# The minimum direct gaps of crystals that contain magnesium from calculation

We calculated the minimum direct gaps of 12 crystals that contain magnesium with HSE06+D3(BJ) in the unnamed code and list the results below. Structural relaxation preceded these calculations and used PBEsol. The mean atomic mass requires no calculation, since the formula alone fixes it.

\begin{tabular}{lrrr}
\hline
crystal & structure & mean atomic mass (u) & minimum direct gap (eV) \\
\hline
Mg2SiO4 & P-3m1 & 20.10 & 6.588 \\
Mg4Si2GeSnN8 & P1 & 28.55 & 4.205 \\
MgHgH3F & Amm2 & 41.15 & 1.612 \\
MgZnH3F & Amm2 & 18.62 & 3.430 \\
Sr2MgB2Se6 & C2/m & 63.18 & 1.986 \\
Sr2MgB2O6 & C2/m & 28.83 & 6.571 \\
MgSiO3 & R-3 & 20.08 & 8.123 \\
Sr2MgB2S6 & C2/m & 37.59 & 2.677 \\
MgTiO3 & R-3 & 24.03 & 5.361 \\
Mg2CdHg3O6 & R3 & 71.57 & 0.725 \\
MgCdH3F & Amm2 & 26.46 & 3.555 \\
MgSnO3 & R-3 & 38.20 & 4.639 \\
\hline
\end{tabular}

The minimum direct gap broadly decreases as the mean atomic mass increases across the table. The trend does not hold for Sr2MgB2O6 relative to MgZnH3F. The mean atomic mass is higher for Sr2MgB2O6 (28.83 u) than for MgZnH3F (18.62 u), while the minimum direct gap is larger for Sr2MgB2O6 (6.571 eV) than for MgZnH3F (3.430 eV).

The minimum direct gap decreases steadily down the group in Sr2MgB2O6 6.571 eV, Sr2MgB2S6 2.677 eV, Sr2MgB2Se6 1.986 eV. The minimum direct gap ranges from 0.725 eV for Mg2CdHg3O6 to 8.123 eV for MgSiO3. Averaged over the 3 crystals that contain silicon, the minimum direct gap is 6.305 eV, against 3.395 eV for the rest.